Computed minimum direct gaps in crystals with the spinel structure that contain oxygen

This table gives calculated values of the minimum direct gaps for 11 crystals with the spinel structure that contain oxygen. The calculations used LDA as implemented in CP2K 2026.2. The calculations start from structures that had already been relaxed with PBE. The column for mean atomic mass is derived from the formula rather than from the calculations.

```
crystal  mean atomic mass (u)  minimum direct gap (eV)
Zn2SnO4                 44.78                    0.374
Al2CoO4                 25.27                    0.595
MgCo2O4                 29.45                    0.652
ZnIn2O4                 51.29                    0.993
Ga2CdO4                 45.12                    1.552
Mg2SnO4                 33.05                    1.977
MnAl2O4                 24.70                    2.189
ZnGa2O4                 38.40                    2.352
CdAl2O4                 32.91                    2.542
Sc2ZnO4                 31.33                    2.830
ZnAl2O4                 26.19                    3.723
```

No consistent pattern links the minimum direct gap to the mean atomic mass in these data. The series ZnAl2O4 3.723 eV, ZnGa2O4 2.352 eV, ZnIn2O4 0.993 eV differs only in one element, taken from successive rows of the same group. The minimum direct gap falls with each step.